# Films with (010) faces that contain silicon compared by work function, mean nearest-neighbour distance and surface energy

The table below gathers 8 films with (010) faces that contain silicon and gives their work function, mean nearest-neighbour distance and surface energy, all calculated with PBE in Quantum ESPRESSO.

```json
[
  {"crystal": "NiSi(010)", "crystal structure": "Pmmn", "film": "11.4 Å", "work function (eV)": 4.887, "mean nearest-neighbour distance (Å)": 2.33, "surface energy (J/m²)": 1.606},
  {"crystal": "Zr3Ru2WSi3(010)", "crystal structure": "Amm2", "film": "17.8 Å", "work function (eV)": 3.920, "mean nearest-neighbour distance (Å)": 2.58, "surface energy (J/m²)": 2.469},
  {"crystal": "TiSi(010)", "crystal structure": "Cmmm", "film": "12.6 Å", "work function (eV)": 3.582, "mean nearest-neighbour distance (Å)": 2.64, "surface energy (J/m²)": 1.146},
  {"crystal": "PtSi(010)", "crystal structure": "Pnma", "film": "5.5 Å", "work function (eV)": 4.812, "mean nearest-neighbour distance (Å)": 2.40, "surface energy (J/m²)": 1.397},
  {"crystal": "W3SiGe5(010)", "crystal structure": "Fmm2", "film": "14.1 Å", "work function (eV)": 4.358, "mean nearest-neighbour distance (Å)": 2.60, "surface energy (J/m²)": 1.605},
  {"crystal": "NbWSi4(010)", "crystal structure": "Cmmm", "film": "16.1 Å", "work function (eV)": 4.277, "mean nearest-neighbour distance (Å)": 2.59, "surface energy (J/m²)": 2.111},
  {"crystal": "HfSi(010)", "crystal structure": "NiAs type", "film": "9.7 Å", "work function (eV)": 4.491, "mean nearest-neighbour distance (Å)": 2.68, "surface energy (J/m²)": 1.347},
  {"crystal": "Pt2SiGe(010)", "crystal structure": "P2_1/m", "film": "5.5 Å", "work function (eV)": 4.741, "mean nearest-neighbour distance (Å)": 2.42, "surface energy (J/m²)": 1.228}
]
```

Broadly speaking, a larger work function goes hand in hand with a smaller mean nearest-neighbour distance in this table. HfSi(010) and Zr3Ru2WSi3(010) go against the tendency: HfSi(010) has the larger work function of the two (4.491 eV against 3.920 eV), while its mean nearest-neighbour distance is larger (2.68 Å against 2.58 Å). At one end of the range stands NiSi(010), whose work function of 4.887 eV is the largest here. At the other end is TiSi(010), with 3.582 eV.